### Density and bulk modulus across crystals of space group I4mm, as calculated

Using PBE as implemented in Quantum ESPRESSO, we computed the density and bulk modulus of 6 crystals of space group I4mm, and the table shows them side by side. Densities from PBE are usually slightly too low, because the calculated volumes are slightly larger than measured.

| crystal | density (g/cm³) | bulk modulus (GPa) |
|---|---|---|
| BaSr3Cl4F4 | 3.99 | 45 |
| Ba3SrCl4F4 | 4.26 | 41 |
| YScInN3 | 6.10 | 161 |
| MoSiGe | 7.52 | 181 |
| ZrIrSi3 | 7.52 | 149 |
| WSiGe | 10.82 | 193 |

Of all the crystals listed, WSiGe has the highest bulk modulus (193 GPa) and Ba3SrCl4F4 the lowest bulk modulus (41 GPa). As a rule, though not without exceptions, the bulk modulus is higher where the density is higher. One pair that goes against it is Ba3SrCl4F4 and BaSr3Cl4F4. Although Ba3SrCl4F4 has the higher density, 4.26 g/cm³ compared with 3.99 g/cm³, its bulk modulus of 41 GPa is lower than the 45 GPa of BaSr3Cl4F4. Averaged over the 3 crystals that contain silicon, the bulk modulus comes to 174 GPa. For the others it is 82 GPa.